The maximum zone-centre phonon frequency without LO shift, bulk modulus, minimum optical phonon frequency and Young's modulus given here for 9 crystals that contain tin are computed values. They come from MACE-MPA-0 calculations carried out with MACE 0.3.16.

```
crystal	max. phonon at Γ, no LO shift (cm⁻¹)	bulk modulus (GPa)	min. optical phonon at Γ (cm⁻¹)	Young's modulus (GPa)
SrMnSn2 (I4/mmm)	171	33.8	14	39.49
Ag12Sn3Sb (Pmm2)	130	65.4	36	50.51
Au2SnBi (P-6m2)	134	67.5	50	34.62
Si5SnPbC5 (Cm)	773	83.1	47	110.93
V3Mn3Sn2 (Pm)	239	96.7	68	127.86
CoPdSn2 (Pnnm)	202	102.0	33	86.34
LiCo2Sn (Heusler)	353	102.5	168	133.74
NiCu2Sn (Pmn2_1)	206	125.9	86	118.27
Mg3Hf4SnO12 (Im-3)	733	185.8	-120	242.70
```

There is a tendency for Young's modulus and bulk modulus to move in the same direction. Crystals with a higher Young's modulus mostly show a higher bulk modulus. SrMnSn2 and Au2SnBi run against this trend. SrMnSn2 has the higher Young's modulus (39.49 GPa against 34.62 GPa). Yet its bulk modulus is lower, at 33.8 GPa against 67.5 GPa. Of all crystals listed, Mg3Hf4SnO12 has the highest Young's modulus (242.70 GPa). Au2SnBi has the lowest Young's modulus (34.62 GPa).

The phonon frequencies below follow the usual convention. Imaginary frequencies are written with a negative sign. Any such frequency indicates that the structure is unstable in this form.